## Sheets that contain bismuth: minimum direct gap, energy above the bulk and layer spacing

The table lists minimum direct gap, energy above the bulk and layer spacing for 7 sheets that contain bismuth. I calculated all values with PBE+D3(BJ) in SIESTA.

| crystal | minimum direct gap (eV) | energy above the bulk (J/m²) | layer spacing (Å) |
|---|---|---|---|
| BiSbI6 | 2.25 | 0.291 | 6.818 |
| BiSbSe3 | 0.47 | 0.503 | 9.476 |
| BiSbTeSe2 | 0.63 | 0.477 | 9.678 |
| BiAsTe2Se | 0.55 | 0.501 | 9.790 |
| Bi2Te2S | 0.68 | 0.490 | 9.870 |
| BiSb3Te6 | 0.51 | 0.534 | 10.104 |
| ZnBi2Se4 | 0.60 | 0.491 | 12.562 |

The minimum direct gap ranges from 0.47 eV for BiSbSe3 to 2.25 eV for BiSbI6. A larger minimum direct gap tends to go with a lower energy above the bulk, though not in every case. One exception: Bi2Te2S has a larger minimum direct gap than BiSbTeSe2, 0.68 eV against 0.63 eV, but its energy above the bulk is higher, 0.490 J/m² against 0.477 J/m². Crystals that contain selenium (4 of them) show a mean minimum direct gap of 0.56 eV. The others show 1.15 eV.